Density of states near the Fermi level and maximum zone-centre phonon frequency without LO shift of crystals of two elements

The values below are calculated with optB86b-vdW in VASP and cover the density of states near the Fermi level and maximum zone-centre phonon frequency without LO shift of 7 crystals of two elements.

```
crystal               DOS within 0.2 eV of the Fermi level (states/eV per atom)  max. phonon at Γ, no LO shift (cm⁻¹)
Pt2Si (antifluorite)                                                        0.6                                323.65
TiS2 (rutile)                                                               0.1                                400.78
NbB2 (P6/mmm)                                                               0.4                                791.28
ReGe2 (I4/mmm)                                                              0.6                                253.92
Li2Sn (antifluorite)                                                        0.7                                276.02
ScB2 (P6/mmm)                                                               0.3                                747.13
ScAg (CsCl type)                                                            0.8                                166.16
```

The data show a broad trend in which the density of states near the Fermi level is lower where the maximum zone-centre phonon frequency without LO shift is higher. NbB2 departs from this trend: its maximum zone-centre phonon frequency without LO shift is higher than that of TiS2 (791.28 cm⁻¹ against 400.78 cm⁻¹), yet its density of states near the Fermi level is higher (0.4 states/eV per atom against 0.1 states/eV per atom).